### Calculated lattice parameter a, effective electron mass and maximum zone-centre phonon frequency without LO shift, crystals of space group F-43m that contain oxygen

This entry records the lattice parameter a, effective electron mass and maximum zone-centre phonon frequency without LO shift of 6 crystals of space group F-43m that contain oxygen. The values came from PBEsol calculations run in VASP 6.6.1.

```
crystal	a (Å)	electron mass (mₑ)	max. phonon at Γ, no LO shift (cm⁻¹)
SiGe6O8	9.831	0.6	862.1
Sc4ZnCdO8	8.851	0.4	647.9
BaSrHfPbO6	8.374	0.3	785.6
Li5SbO	7.703	0.1	821.3
Li5AsO	7.485	0.1	862.3
Li5PO	7.377	0.2	888.5
```

A larger lattice parameter a tended to go with a larger effective electron mass in this table. Li5SbO and Li5PO were one exception. Although Li5SbO had the larger lattice parameter a (7.703 Å, against 7.377 Å for Li5PO), its effective electron mass of 0.1 mₑ was smaller than the 0.2 mₑ of Li5PO. The mean effective electron mass was 0.1 mₑ among the 3 crystals that contain lithium and 0.4 mₑ among the rest.